## Crystals that contain niobium, calculated Young's modulus, minimum optical phonon frequency and Debye temperature

Calculated Young's modulus, minimum optical phonon frequency and Debye temperature of 18 crystals that contain niobium (PET-MAD-S 1.6, UPET).

| crystal | structure | Young's modulus (GPa) | min. optical phonon at Γ (cm⁻¹) | elastic Debye temperature (K) |
|---|---|---|---|---|
| NbVC | I-4m2 | 217.19 | 180.80 | 500 |
| NbP | I4_1md | 245.99 | 177.27 | 512 |
| NbMo2 | Fmmm | 199.08 | 121.65 | 370 |
| Hf5NbC6 | C2/m | 417.28 | 117.87 | 544 |
| TaNbSi2 | R-3m | 172.14 | 116.19 | 368 |
| TiTa2NbN4 | R3m | 270.26 | 98.11 | 464 |
| NbV3Rh12 | Im-3m | 345.67 | 96.85 | 484 |
| NbMo | Cmme | 154.54 | 86.42 | 326 |
| Nb2WMo | Cmm2 | 169.53 | 82.54 | 308 |
| TaNbBiAs | Cm | 198.10 | 79.45 | 318 |
| NbSi2C3 | P3m1 | 285.50 | 77.76 | 739 |
| HfNb2MoC4 | C2/m | 398.68 | 75.78 | 606 |
| Nb4WSi5 | R-3m | 150.57 | 73.93 | 373 |
| Ta5NbV2C8 | P2/m | 395.91 | 66.11 | 556 |
| HfNbW4C6 | P3m1 | 354.16 | 53.69 | 473 |
| Nb3AgPtW3 | Pmmm | 181.64 | 52.51 | 286 |
| Ta3NbC2 | P3m1 | 279.22 | 51.82 | 395 |
| NbMoN2 | Pnnm | 470.10 | -206.54 | 709 |

- At 739 K, the Debye temperature of NbSi2C3 is the highest Debye temperature in the table. At 286 K, that of Nb3AgPtW3 is the lowest Debye temperature.
- Where the Young's modulus is higher, the Debye temperature is mostly higher as well.
- The trend does not hold for Hf5NbC6 and NbSi2C3. Hf5NbC6 has the higher Young's modulus, 417.28 GPa against 285.50 GPa, but its Debye temperature is lower, 544 K against 739 K.
- Another exception: TaNbBiAs exceeds Nb4WSi5 in Young's modulus (198.10 GPa against 150.57 GPa), while its Debye temperature of 318 K is lower than the 373 K of Nb4WSi5.
- The 7 crystals that contain carbon have a mean Debye temperature of 545 K, the others one of 411 K.

A negative phonon frequency in the table marks an imaginary mode, which means that the structure is not stable as given.